Computed band gaps for crystals of space group I4/mcm

This entry gives the calculated band gaps for 17 crystals of space group I4/mcm, obtained with mBJ in VASP. The geometries rest on a prior relaxation with r2SCAN, a different method from the one used for the values. The formula of each crystal fixes its mean atomic mass, so this column is not a calculated result.

| crystal | mean atomic mass (u) | band gap (eV) |
|---|---|---|
| InTlSe2 | 119 | 1.4 |
| InS | 73 | 0.7 |
| GaTlSe2 | 108 | 1.2 |
| SrHfO3 | 63 | 5.6 |
| GaInSe2 | 86 | 0.2 |
| CaTiO3 | 27 | 3.3 |
| TlBiSe2 | 143 | 0.7 |
| InAgI2 | 119 | 1.2 |
| SrTiO3 | 37 | 2.9 |
| InTlTe2 | 144 | 1.0 |
| TlSe | 142 | 0.6 |
| TlTe | 166 | 0.0 |
| SrSnO3 | 51 | 3.1 |
| AlBiO3 | 57 | 2.7 |
| InTlS2 | 96 | 1.7 |
| BaZrO3 | 55 | 4.1 |
| GaBiO3 | 65 | 2.4 |

At 5.6 eV, the band gap of SrHfO3 is the largest in the table. The smallest band gap belongs to TlTe, with 0.0 eV. As a rule, the mean atomic mass is lower where the band gap is larger, with some exceptions.

Compared with InS, InTlSe2 has a larger band gap (1.4 eV against 0.7 eV) and still a mean atomic mass that is higher (119 u against 73 u). In the series InTlS2 1.7 eV, InTlSe2 1.4 eV, InTlTe2 1.0 eV, one element moves down its group of the periodic table, and the band gap falls at each step.